**Crystals that contain platinum: volume per atom, transverse speed of sound, Poisson's ratio and longitudinal speed of sound**

I calculated the volume per atom, transverse speed of sound, Poisson's ratio and longitudinal speed of sound of 7 crystals that contain platinum with PBEsol, using the unnamed plane-wave code, and the values are collected in the table below.

\begin{tabular}{lrrrr}
\hline
crystal & volume per atom (Å³) & transverse speed of sound (km/s) & Poisson's ratio & longitudinal speed of sound (km/s) \\
\hline
CoPtSi2 (Pmc2\_1) & 13.05 & 3.2 & 0.29 & 5.88 \\
Zr2TiPtSi4 (Pm) & 15.82 & 2.6 & 0.36 & 5.53 \\
Ni3PtAs8 (R-3) & 16.10 & 2.9 & 0.28 & 5.29 \\
NbPt8 (I4/mmm) & 15.16 & 2.2 & 0.34 & 4.55 \\
TaAg3Pt (Cm) & 16.29 & 2.1 & 0.34 & 4.22 \\
Pd3PtSe8 (R-3) & 19.28 & 1.8 & 0.38 & 3.97 \\
ThPt (Cmcm) & 23.89 & 1.4 & 0.40 & 3.42 \\
\hline
\end{tabular}

CoPtSi2 comes out on top in longitudinal speed of sound at 5.88 km/s, while ThPt sits at the bottom with 3.42 km/s. I see a general trend: a higher longitudinal speed of sound usually comes with a higher transverse speed of sound. One case that goes against this is Zr2TiPtSi4 and Ni3PtAs8: Zr2TiPtSi4 has the higher longitudinal speed of sound of the two (5.53 km/s against 5.29 km/s), yet its transverse speed of sound of 2.6 km/s is lower than the 2.9 km/s of Ni3PtAs8.